**Table of maximum gap near the Fermi level and distance to the site's neighbours for point defects in crystals that contain selenium**

Calculated values of maximum gap near the Fermi level and distance to the site's neighbours for 7 point defects in crystals that contain selenium follow. All runs used r2SCAN+rVV10 in VASP 6.6.1.

```
crystal	crystal structure	defect	max. gap near the Fermi level (eV)	mean distance to neighbours (Å)
WSe2	P6_3/mmc	12.5% Pt	0.3	2.56
InSe	R3m	12.5% Au	0.4	2.58
W2Te2SeS	P3m1	As-doped, cell of 24 atoms	0.3	2.54
ZrSe2	CdI2 type	Al-doped, cell of 27 atoms	0.6	2.59
WTeSe	P-6m2	Mo-doped, cell of 24 atoms	0.7	2.70
HfSe2	CdI2 type	Br-doped, −0.5% biaxial strain in the (0001) plane, cell of 27 atoms	0.7	2.80
SnSe2	CdI2 type	Zn-doped, cell of 27 atoms	0.7	2.66
```

The distance to the site's neighbours tends to be larger where the maximum gap near the Fermi level is larger. Br-doped HfSe2 has the largest distance to the site's neighbours in the table (2.80 Å), and As-doped W2Te2SeS has the smallest (2.54 Å).